## Density of states near the Fermi level and formation energy of crystals that contain tin: calculated values

This table gives calculated values of the density of states near the Fermi level and formation energy for 13 crystals that contain tin. The calculations used r2SCAN and were carried out in VASP. The mean atomic mass follows from the formula of each compound and is included for reference, not as a calculated result.

```
crystal      structure  DOS within 0.2 eV of the Fermi level (states/eV per atom)  formation energy (eV/atom)  mean atomic mass (u)
Si5Sn3            P3m1                                                      0.042                        0.18                  62.1
Si2GeSn2          Imm2                                                      0.037                        0.14                  73.2
ZnSn2O3          P-3m1                                                      0.127                       −0.93                  58.5
Si3Sn2Pb3           Cm                                                      0.214                        0.32                 117.9
Au3Pd3Sn2         R-3m                                                      0.348                       −0.23                 143.4
Ni4CuSn2Sb      I4/mmm                                                      0.617                        0.27                  82.2
Mg3Sn       Cu3Au type                                                      0.365                       −0.14                  47.9
SrSn2Sb2         P-3m1                                                      0.497                       −0.32                 113.7
Ag3Au3Sn2         R-3m                                                      0.239                        0.03                 144.0
CaCu2Sn2        P4/nmm                                                      0.382                       −0.31                  80.9
GaSnTe2         P4/mmm                                                      0.495                       −0.19                 110.9
MnCr3GaSn         P4mm                                                      0.794                        0.35                  66.6
CuAgSn             R3m                                                      0.315                        0.23                  96.7
```

In the present set, the density of states near the Fermi level offers no clear indication of the mean atomic mass.